The maximum zone-centre phonon frequency without LO shift and density of 9 crystals that contain oxygen in this table come from PET-MAD-S 1.6 calculations in UPET 0.3.1. Unlike the other columns, mean atomic mass needs no calculation beyond the formula.

| crystal | structure | max. phonon at Γ, no LO shift (cm⁻¹) | density (g/cm³) | mean atomic mass (u) |
|---|---|---|---|---|
| HfO2 | P4_2/nmc | 686 | 10.481 | 70.16 |
| HfSiO | P4/nmm | 542 | 9.542 | 74.19 |
| ZrHfO4 | P-4m2 | 667 | 8.245 | 55.62 |
| Zn4WO7 | F-43m | 799 | 5.964 | 46.45 |
| SnSO | P2_13 | 535 | 5.895 | 55.59 |
| K2TaNbO6 | P4/mmm | 730 | 5.820 | 44.80 |
| Sr3Mo2O9 | R-3c | 856 | 5.389 | 42.77 |
| CsO | Immm | 831 | 4.710 | 74.45 |
| ZrWO5 | I4mm | 1031 | 4.348 | 50.72 |

A lower maximum zone-centre phonon frequency without LO shift is mostly found in crystals whose density is higher. An exception: HfO2 has a higher density than SnSO (10.481 g/cm³ against 5.895 g/cm³), while its maximum zone-centre phonon frequency without LO shift is higher (686 cm⁻¹ against 535 cm⁻¹).

The maximum zone-centre phonon frequency without LO shift is highest for ZrWO5, at 1031 cm⁻¹, and lowest for SnSO, at 535 cm⁻¹. The density barely separates Zn4WO7 from SnSO (5.964 g/cm³, 5.895 g/cm³). The maximum zone-centre phonon frequency without LO shift does: 799 cm⁻¹ for Zn4WO7, 535 cm⁻¹ for SnSO.